Using VASP at the r2SCAN level, we obtain the density of states near the Fermi level and substitution energy for 15 zinc-doped crystals that contain silicon. The table below summarizes them.

```
crystal      crystal structure                      defect  DOS within 0.4 eV of the Fermi level (states/eV per atom)  substitution energy (eV)
HfNi2Si2                I4/mmm  Zn-doped, cell of 25 atoms                                                       0.57                       1.6
Y2AlSi2                   Immm  Zn-doped, cell of 35 atoms                                                       0.45                       1.0
TiPt3Si4                    Pm  Zn-doped, cell of 32 atoms                                                       0.42                       0.2
VSi2                    P6_422  Zn-doped, cell of 27 atoms                                                       0.42                       1.0
NiPdSi                   P-62m  Zn-doped, cell of 27 atoms                                                       0.35                       1.8
CuRh2Si                Heusler  Zn-doped, cell of 32 atoms                                                       0.35                      -0.7
ThRhSi3                   I4mm  Zn-doped, cell of 25 atoms                                                       0.34                       0.2
Co3NiSi8                 Pm-3m  Zn-doped, cell of 24 atoms                                                       0.33                       1.1
Ni2Pt2SiGe3                 Pm  Zn-doped, cell of 32 atoms                                                       0.33                       2.0
Pt2Si                   I4/mmm  Zn-doped, cell of 24 atoms                                                       0.30                       1.6
NiSi2                 fluorite  Zn-doped, cell of 24 atoms                                                       0.30                       3.2
NiIr2RuSi8                Cmmm  Zn-doped, cell of 24 atoms                                                       0.26                       2.7
CoNiSi4                   R-3m  Zn-doped, cell of 24 atoms                                                       0.25                       1.0
NaAlSi                  P4/nmm  Zn-doped, cell of 24 atoms                                                       0.22                       1.0
SrAl2Si2                 P-3m1  Zn-doped, cell of 30 atoms                                                       0.14                       0.5
```

The data reveal no systematic link between the density of states near the Fermi level and the substitution energy. Among these crystals, Zn-doped HfNi2Si2 has the highest density of states near the Fermi level, 0.57 states/eV per atom, and Zn-doped SrAl2Si2 the lowest, 0.14 states/eV per atom.

Each defect is neutral, and its energy counts atoms as exchanged with the pure elements.